# A table of work function and surface energy for films that contain ruthenium

Each row is one of 14 films that contain ruthenium, with its work function and surface energy as calculated with r2SCAN in VASP.

```
crystal           crystal structure    film  work function (eV)  surface energy (J/m²)
PtRuSiGe(100)                  P2_1   9.6 Å               4.616                   0.90
Al5Ni2PtRu2(110)             P4/mmm   6.4 Å               4.766                   1.83
PdRuGe2(010)                 Pmn2_1   5.8 Å               4.863                   2.04
Ti2CuRu(110)                 P4/mmm   6.5 Å               4.385                   2.10
Al3Ru2(110)                  I4/mmm   4.3 Å               4.634                   2.31
YRu2Si2(100)                 I4/mmm   4.1 Å               4.349                   2.36
Nb7Ru(100)                   I4/mmm   9.1 Å               4.451                   2.38
Al5CoRu4(110)                P4/mmm   8.3 Å               4.799                   2.44
RhRu2(001)                     C2/m  18.4 Å               4.923                   2.63
TiAlRu2(110)                 P4/mmm   6.4 Å               4.626                   2.63
TiRu(110)                 CsCl type  17.2 Å               4.509                   2.81
Ti5Ru4W(110)                 P4/mmm   8.6 Å               4.636                   2.82
IrRu(10-10)                   P-3m1   7.0 Å               5.137                   2.87
Ru2Mo(110)                     C2/m   7.8 Å               4.056                   3.09
```

Of all the crystals here, IrRu(10-10) gives the largest work function, 5.137 eV, and Ru2Mo(110) the smallest work function, 4.056 eV. There is no obvious connection in this table between the work function of a crystal and its surface energy. Look at PtRuSiGe(100) and TiAlRu2(110). Their work function is nearly the same (4.616 eV, 4.626 eV), but the surface energy is not: 0.90 J/m² for PtRuSiGe(100), 2.63 J/m² for TiAlRu2(110).